Calculated density and mean nearest-neighbour distance of crystals that contain zinc

For 19 crystals that contain zinc, the density and mean nearest-neighbour distance were calculated with PET-OMat-S using UPET and are given below.

| crystal | density (g/cm³) | mean nearest-neighbour distance (Å) |
|---|---|---|
| ZnIr3N (Pm-3m) | 16.032 | 2.21 |
| Zn8Au5 (I-43m) | 11.937 | 2.67 |
| Y2ZnPdSn4 (P4/mmm) | 7.432 | 3.15 |
| HfZn2SnN4 (Pc) | 7.266 | 2.07 |
| CaZn5Te6 (P-31m) | 6.074 | 2.91 |
| ZnCdCu2O4 (Cm) | 5.856 | 2.00 |
| ZnO (P4_2/mnm) | 5.204 | 1.97 |
| MgZnO2 (P4/nmm) | 5.082 | 2.13 |
| Zn5Se4S (R3m) | 4.889 | 2.44 |
| ZnCd2SeS2 (Imm2) | 4.758 | 2.45 |
| Zn3CdSe2S2 (Fmm2) | 4.734 | 2.43 |
| Zn2Si2As3P (C2) | 4.282 | 2.35 |
| ZrZnCu2S4 (I-4) | 4.225 | 2.34 |
| ZnGaCuS3 (Cm) | 4.183 | 2.30 |
| ZnCr2S4 (spinel) | 3.911 | 2.37 |
| Mg3ZnO4 (Pmm2) | 3.651 | 2.03 |
| Zn3Al3As2PS3 (Cm) | 3.574 | 2.36 |
| NaZnH3 (cubic perovskite) | 3.033 | 2.00 |
| Mg5Zn (P-62m) | 2.461 | 3.05 |

Within this set, the mean nearest-neighbour distance gives no clear indication of the density. The highest density in the table is found for ZnIr3N (16.032 g/cm³), the lowest for Mg5Zn (2.461 g/cm³).